Listed here are 13 crystals that contain zinc with their band gaps, calculated with PBEsol in Quantum ESPRESSO. We took the structures from earlier relaxations with PBE. The mean atomic mass follows directly from the formula and was not calculated. With PBEsol, calculated band gaps are usually smaller than measured values. Whether every crystal here can be made is not shown by calculations of this kind. Some of them exist only on paper.

```
crystal      structure  band gap (eV)  mean atomic mass (u)
MgZn2SeS2        I-4m2          1.773                 49.69
MgZnO2              Cm          1.810                 30.42
ZnO          rock salt          0.667                 40.69
HgZnTe2          P-4m2          0.000                130.29
V2Zn2O7           C2/m          2.228                 31.33
ZnPbSe2           P3m1          0.680                107.63
ZnCdRh4O8        F-43m          0.644                 51.24
Y2Zn4CoPb4        Pmm2          0.000                120.64
ZnSn2PbO4         I4mm          1.358                 71.75
Nb4ZnPbC2        P-6m2          0.000                 83.53
ZnNi3C           Pm-3m          0.000                 50.69
ZnPt3       Cu3Au type          0.000                162.66
MgZnO2          P4/mmm          1.396                 30.42
```

In general, a larger band gap goes with a lower mean atomic mass, with some exceptions. An exception is ZnPbSe2. Its band gap is larger than that of ZnNi3C (0.680 eV against 0.000 eV), but its mean atomic mass is higher: 107.63 u against 50.69 u.